**A table of Young's modulus, bulk modulus and mean nearest-neighbour distance for crystals of space group F-43m**

Here we look at 12 crystals of space group F-43m. For each one, the table gives the Young's modulus, bulk modulus and mean nearest-neighbour distance as calculated with MACE-MPA-0 using MACE.

```
crystal      Young's modulus (GPa)  bulk modulus (GPa)  mean nearest-neighbour distance (Å)
CsRbAgAsCl6                   21.2               24.11                               2.7937
CsRbKScH6                     29.6               17.54                               2.3319
Al2SbAs                       72.7               60.54                               2.5357
KNaTaAsO6                    293.9              171.21                               2.0565
MgMnRh4O8                    100.5              165.29                               2.0589
Cr4InAuSe8                    49.5               65.29                               2.5570
Li3TaTe2Se2                   17.8               14.66                               2.5696
InAu4Sb                       23.8               84.43                               2.9885
ScAl6GaN8                    241.5              176.60                               1.9249
Ni4SiGeO8                    249.1              220.48                               1.8316
TaNb5                        113.2              180.83                               2.8704
MnAlFeCo                     254.0              178.95                               2.4750
```

A quick scan shows that the Young's modulus ranges from 17.8 GPa for Li3TaTe2Se2 up to 293.9 GPa for KNaTaAsO6. Next, compare bulk modulus and Young's modulus. In this table, a higher bulk modulus usually goes along with a higher Young's modulus.

Looking closely, TaNb5 and KNaTaAsO6 do not fit the pattern. The bulk modulus is 180.83 GPa for TaNb5 and 171.21 GPa for KNaTaAsO6, while the Young's modulus is 113.2 GPa for TaNb5 and 293.9 GPa for KNaTaAsO6, so the Young's modulus of TaNb5 is lower. Another counterexample comes from InAu4Sb and Al2SbAs. If you look at the bulk modulus, InAu4Sb has the higher value (84.43 GPa against 60.54 GPa). Now look at the Young's modulus. Here InAu4Sb has 23.8 GPa and Al2SbAs has 72.7 GPa, so the Young's modulus of InAu4Sb is lower than that of Al2SbAs.